Using PBEsol in VASP, we calculated the lattice parameter a, formation energy and density of 11 crystals of space group Fm-3m that contain bromine, and the results are collected in the table below. Unlike the other columns, the mean atomic mass was not calculated but simply read off the chemical formula.

| crystal | a (Å) | formation energy (eV/atom) | density (g/cm³) | mean atomic mass (u) |
|---|---|---|---|---|
| Na6CdBr8 | 11.813 | -1.5417 | 3.584 | 59.3 |
| Cs3LuBr6 | 12.073 | -1.9351 | 3.975 | 105.3 |
| K2InAgBr6 | 10.825 | -1.1980 | 4.086 | 78.0 |
| K2CuPbBr6 | 10.794 | -1.1441 | 4.375 | 82.8 |
| Rb2InAgBr6 | 10.859 | -1.2395 | 4.529 | 87.3 |
| YAg3Br6 | 10.807 | -0.6459 | 4.694 | 89.2 |
| K2AgWBr6 | 10.568 | -0.8483 | 4.779 | 84.9 |
| Cs2CuPbBr6 | 10.890 | -1.2363 | 5.225 | 101.6 |
| Cs2CdHgBr6 | 11.034 | -1.2512 | 5.232 | 105.8 |
| Cs2WBr6 | 10.555 | -1.2164 | 5.248 | 103.2 |
| Ag6Br3N | 9.471 | 0.2313 | 7.043 | 90.1 |

As a loose trend, the lattice parameter a is smaller in those crystals whose formation energy is higher. The comparison of YAg3Br6 with Cs2WBr6 goes against the trend. With -0.6459 eV/atom to -1.2164 eV/atom, YAg3Br6 has the higher formation energy, but with 10.807 Å to 10.555 Å, its lattice parameter a is the larger of the two. Those 5 crystals that contain silver come out at 10.506 Å for the mean lattice parameter a, and the remaining crystals at 11.193 Å. No crystal in the table has a lattice parameter a above that of Cs3LuBr6, which comes to 12.073 Å, and none falls below that of Ag6Br3N, at 9.471 Å.